Crystals of three elements: maximum atomic spin moments

The rows hold 20 crystals of three elements. Their maximum atomic spin moments are calculated values, obtained with LDA in CP2K 2026.2. PBEsol was used for the relaxation that preceded these calculations. Mean atomic masses follow from the formulas. They are not results of the calculations.

| crystal | structure | max. spin moment of an atom (μB) | mean atomic mass (u) |
|---|---|---|---|
| MnCoP | Pnma | 2.836 | 48.28 |
| AlFe2O4 | spinel | 3.927 | 28.95 |
| MgMnO2 | P4/mmm | 3.268 | 27.81 |
| AlFe3Si | Pm-3m | 1.851 | 44.52 |
| MgCr2O4 | I4_1/amd | 2.901 | 27.47 |
| LaVO3 | cubic perovskite | 0.524 | 47.57 |
| K2MnS2 | Ibam | 4.539 | 39.45 |
| AlFe6Ge2 | P-62m | 2.279 | 56.37 |
| La2CoO4 | Cmce | 1.602 | 57.25 |
| GaFeO3 | R-3 | 4.021 | 34.71 |
| GaFeCo2 | Heusler | 2.857 | 60.86 |
| Co2SiO4 | spinel | 2.589 | 29.99 |
| ZrFe2Sn2 | I4/mmm | 2.618 | 88.07 |
| FeSiGe | Fmmm | 1.243 | 52.19 |
| CaCo2As2 | I4/mmm | 0.641 | 61.56 |
| MnAs2O4 | P4_2/mbc | 4.692 | 38.40 |
| LaCo2P2 | I4/mmm | 0.423 | 63.74 |
| YNiO3 | R-3c | 0.000 | 39.12 |
| CrNiO3 | R3c | 0.000 | 31.74 |
| MnZnSe2 | P3m1 | 4.716 | 69.56 |

In maximum atomic spin moment, MnAs2O4 and MnZnSe2 are close, at 4.692 μB and 4.716 μB. In mean atomic mass they are far apart, at 38.40 u and 69.56 u. The mean atomic mass does not follow the maximum atomic spin moment in any clear way.